Computed maximum atomic spin moment, change in volume per atom, gap between filled and empty levels and distance to the site's neighbours for point defects in crystals that contain oxygen

Using PBEsol as implemented in Quantum ESPRESSO 7.5, we computed the maximum atomic spin moment, change in volume per atom, gap between filled and empty levels and distance to the site's neighbours of 10 point defects in crystals that contain oxygen. The table below summarizes these values.

```
crystal     crystal structure                                                             defect  max. spin moment of an atom (μB)  change in volume (%)  gap between filled and empty levels (eV)  mean distance to neighbours (Å)
K3Ta3B2O12              P-62m                                         Ni-doped, cell of 40 atoms                             1.578                  2.27                                      0.00                             1.73
SiO2                       C2                                          F-doped, cell of 36 atoms                             0.139                 -1.62                                      0.92                             1.85
BaTiO3                   Pmm2  Fe-doped, −3% biaxial strain in the (100) plane, cell of 40 atoms                             2.828                  0.45                                      0.21                             1.96
TiNiO3                    R-3                                                           12.5% Fe                             3.525                  0.50                                      0.00                             2.04
MgGeO3                     Cm                                                           16.7% Cu                             0.572                 -0.45                                      0.34                             2.13
ZrO2                   P2_1/c                                          N-doped, cell of 24 atoms                             0.571                  0.34                                      0.46                             2.13
WSnO5                      C2                                         In-doped, cell of 28 atoms                             0.380                  1.31                                      0.00                             2.15
CsAlO2               I4_1/amd  Hg-doped, −1% biaxial strain in the (001) plane, cell of 32 atoms                             0.122                  3.29                                      0.00                             2.17
MgTiO3                    R-3                                                            16.7% P                             0.396                 19.51                                      0.20                             2.55
La2SO2                  P-3m1                     25% As, +3% biaxial strain in the (0001) plane                             0.473                  1.79                                      0.00                             3.09
```

The gap between filled and empty levels and the change in volume per atom largely run against each other, so a larger gap between filled and empty levels mostly comes with a smaller change in volume per atom. The trend does not hold for MgTiO3 with 16.7% P and TiNiO3 with 12.5% Fe. Although the gap between filled and empty levels of MgTiO3 with 16.7% P, 0.20 eV, is larger than that of TiNiO3 with 12.5% Fe, 0.00 eV, its change in volume per atom is larger, at 19.51 % against 0.50 %.